The table below lists the formation energy, mean nearest-neighbour distance and density of 10 crystals of two elements, all calculated with LDA in Quantum ESPRESSO 7.5. We should keep in mind that volumes from LDA tend to be slightly smaller than measured, which makes the densities slightly too high.

```
crystal,structure,formation energy (eV/atom),mean nearest-neighbour distance (Å),density (g/cm³)
SiO2,Fd-3m,-3.13,1.60,1.982
Si3N4,I-43d,-1.41,1.74,3.529
NbO2,P4_2/mnm,-2.91,2.00,6.042
Ta2N,P-31m,-1.25,2.12,16.308
VSi2,Fddd,-0.55,2.44,4.863
ZrSi,Pnma,-1.03,2.57,5.856
TaV2,cubic Laves,-0.10,2.61,11.043
Ru3Mo,P6_3/mmc,-0.06,2.65,12.243
ScNi,CsCl type,-0.52,2.67,5.888
PdSb,NiAs type,-0.45,2.72,9.589
```

On the whole, the formation energy is higher where the mean nearest-neighbour distance is larger. ScNi and TaV2 show that the rule can fail. The mean nearest-neighbour distance is larger for ScNi (2.67 Å) than for TaV2 (2.61 Å), whereas the formation energy is lower for ScNi (−0.52 eV/atom) than for TaV2 (−0.10 eV/atom). Another case of this kind is PdSb compared with Ru3Mo. Although the mean nearest-neighbour distance of PdSb (2.72 Å) is larger than that of Ru3Mo (2.65 Å), the formation energy of PdSb (−0.45 eV/atom) is lower than that of Ru3Mo (−0.06 eV/atom). The highest formation energy in the table belongs to Ru3Mo (−0.06 eV/atom), the lowest to SiO2 (−3.13 eV/atom).